### Calculated density, elastic constant C13 and elastic constant C11 of crystals of space group I4_1md

We report here the density, elastic constant C13 and elastic constant C11 of 12 crystals of space group I4_1md, each calculated with PET-OMAD-S in UPET.

\begin{tabular}{lrrr}
\hline
crystal & density (g/cm³) & C13 (GPa) & C11 (GPa) \\
\hline
TaN & 15.2 & 160.0 & 607 \\
WP & 12.5 & 187.6 & 367 \\
TaP & 11.4 & 138.0 & 338 \\
WAs & 13.4 & 166.8 & 304 \\
MoAs & 8.9 & 145.4 & 273 \\
NbAs & 8.1 & 111.0 & 241 \\
TiAlGa & 5.2 & 57.0 & 175 \\
MgAl2Se2S2 & 3.5 & 62.7 & 105 \\
SrPdTe & 6.7 & 47.3 & 88 \\
CaPdTe & 6.2 & 55.7 & 87 \\
BaPdTe & 7.2 & 41.4 & 83 \\
Al2TeS2 & 3.3 & 14.8 & 74 \\
\hline
\end{tabular}

Among the crystals listed, the highest density is found for TaN, at 15.2 g/cm³, while Al2TeS2 has the lowest, at 3.3 g/cm³. With few exceptions, the elastic constant C11 is higher where the density is higher.

Exceptions do occur. BaPdTe has a higher density than TiAlGa (7.2 g/cm³ against 5.2 g/cm³), yet its elastic constant C11 is lower (83 GPa against 175 GPa). A further exception is CaPdTe compared with MgAl2Se2S2: its density is higher (6.2 g/cm³ against 3.5 g/cm³), yet its elastic constant C11 is lower (87 GPa against 105 GPa).